The following table holds maximum shift of a host atom and outward shift of the neighbours of 10 point defects in crystals that contain gallium, as computed with SevenNet-l3i5 in SevenNet 0.13.0.

| crystal | crystal structure | defect | max. shift of a host atom (Å) | mean outward shift of neighbours (Å) |
|---|---|---|---|---|
| AlGa2PN2 | Cm | P-on-Al antisite (3-fold site), cell of 24 atoms | 0.84 | 0.17 |
| GaS | – | S-on-Ga antisite, sheet, cell of 36 atoms | 0.47 | 0.13 |
| Ga5In2P7 | Imm2 | Ga-on-P antisite (site 1 of 4), cell of 28 atoms | 0.17 | 0.06 |
| Ga2SeS | – | S-on-Ga antisite (next to 1 Ga and 3 Se), sheet, cell of 36 atoms | 0.43 | 0.05 |
| Ga2SbAs | Pmm2 | Ga-on-As antisite (site 2 of 3), cell of 24 atoms | 0.06 | −0.04 |
| TiGa3N4 | Pm-3m | N vacancy (next to 4 Ga and 2 Ti), cell of 31 atoms | 0.15 | −0.08 |
| GaP | I-4m2 | Ga vacancy, +1.2% biaxial strain in the (001) plane, cell of 31 atoms | 0.13 | −0.13 |
| AlGa2In3P6 | P3m1 | Al-on-In antisite (site 3 of 3), cell of 36 atoms | 0.16 | −0.15 |
| Al2GaIn3Sb6 | P-4m2 | Al vacancy, cell of 23 atoms | 0.29 | −0.27 |
| Ga2AsN | P3m1 | As vacancy, cell of 35 atoms | 0.48 | −0.39 |

The outward shift of the neighbours does not follow the maximum shift of a host atom in any clear way here. For the outward shift of the neighbours, the P-on-Al antisite in AlGa2PN2 leads the table with 0.17 Å, and the As vacancy in Ga2AsN comes last with −0.39 Å.